## Shear modulus, lattice parameter a and longitudinal speed of sound in crystals of space group P2/m that contain copper, calculated values

The table lists the shear modulus, lattice parameter a and longitudinal speed of sound of 11 crystals of space group P2/m that contain copper, calculated with EAM in LAMMPS 22 Jul 2025.

```
crystal     shear modulus (GPa)  a (Å)  longitudinal speed of sound (km/s)
Cu2AgPt                    42.5   4.61                                3.75
Co2CuAg                    42.7   4.53                                4.64
Fe2CoCu                    38.2   4.42                                4.76
FeNi2Cu                    64.6   4.37                                5.15
CoNi2Cu                    75.7   4.35                                5.50
CoCu2Ag                    31.2   4.58                                4.28
Co2NiCu                    68.8   4.36                                5.40
CoCuPt2                    59.0   4.51                                4.20
CoCuAg2                    42.8   4.71                                4.47
Fe2Ni4CuPt                 61.2   4.37                                4.73
Co2CuAg3                   24.6   4.68                                4.16
```

In most cases, a crystal with a larger lattice parameter a has a lower longitudinal speed of sound. One exception is CoCuAg2. It has a larger lattice parameter a than Cu2AgPt, 4.71 Å against 4.61 Å, but a higher longitudinal speed of sound, 4.47 km/s against 3.75 km/s. The 5 crystals that contain silver have a mean lattice parameter a of 4.62 Å. The others average 4.40 Å.